A look at the volume per atom, density and density of states near the Fermi level of crystals of space group P3m1

I ran SCAN calculations in VASP for 9 crystals of space group P3m1, and the table collects the resulting volume per atom, density and density of states near the Fermi level.

| crystal | volume per atom (Å³) | density (g/cm³) | DOS within 0.2 eV of the Fermi level (states/eV per atom) |
|---|---|---|---|
| TaWN2 | 12.223 | 13.3 | 0.73 |
| TiNbVN3 | 9.681 | 6.7 | 0.55 |
| TaSi4C5 | 11.053 | 5.3 | 0.26 |
| Si5C | 16.672 | 2.5 | 0.05 |
| CuAg2Sn | 17.838 | 9.3 | 0.34 |
| Si7Sn | 21.606 | 3.0 | 0.07 |
| Ga2Cu3Ag | 13.729 | 8.8 | 0.28 |
| AgRhRu2 | 14.195 | 12.1 | 1.00 |
| Ta3GeSn2 | 22.273 | 10.6 | 0.68 |

I looked for a link between the volume per atom and the density of states near the Fermi level in these crystals and did not find a clear one. The largest volume per atom in the table belongs to Ta3GeSn2, at 22.273 Å³, and the smallest to TiNbVN3, at 9.681 Å³. The 3 crystals that contain tin average 20.572 Å³ in volume per atom. The remaining ones average 12.925 Å³.